Table of surface energy and mean nearest-neighbour distance for films with (11-20) faces that contain sulfur

Listed here are 12 films with (11-20) faces that contain sulfur with their surface energy and mean nearest-neighbour distance. I obtained every value from PET-OMAD-S calculations run in UPET.

| crystal | crystal structure | film | surface energy (J/m²) | mean nearest-neighbour distance (Å) |
|---|---|---|---|---|
| TiS(11-20) | WC type | 11.3 Å | 1.768 | 2.4142 |
| TaS(11-20) | WC type | 9.8 Å | 1.287 | 2.4654 |
| CsLuS2(11-20) | R-3m | 5.9 Å | 0.578 | 2.7974 |
| KLuS2(11-20) | R-3m | 8.0 Å | 0.566 | 2.6897 |
| Ba2Ag2CS(11-20) | P-6m2 | 6.4 Å | 0.515 | 2.5690 |
| MgZn3HgS5(11-20) | R3m | 5.8 Å | 0.458 | 2.3016 |
| InTlS2(11-20) | P6_3/mmc | 9.6 Å | 0.441 | 2.6442 |
| Cd2SeS(11-20) | P3m1 | 4.3 Å | 0.301 | 2.4814 |
| Mg2ZnTe2S(11-20) | P3m1 | 4.3 Å | 0.174 | 2.4906 |
| MgHg2Te2S(11-20) | P3m1 | 4.5 Å | 0.169 | 2.5790 |
| CdHgTeS(11-20) | R3m | 8.9 Å | 0.162 | 2.5539 |
| Hg2SeS(11-20) | P3m1 | 4.3 Å | 0.140 | 2.4734 |

Of all entries, CsLuS2(11-20) shows the largest mean nearest-neighbour distance (2.7974 Å) and MgZn3HgS5(11-20) the smallest (2.3016 Å). In this set, knowing the mean nearest-neighbour distance of a crystal tells little about its surface energy. TaS(11-20) and Cd2SeS(11-20) have nearly the same mean nearest-neighbour distance (2.4654 Å and 2.4814 Å) but clearly different surface energy (1.287 J/m² and 0.301 J/m²).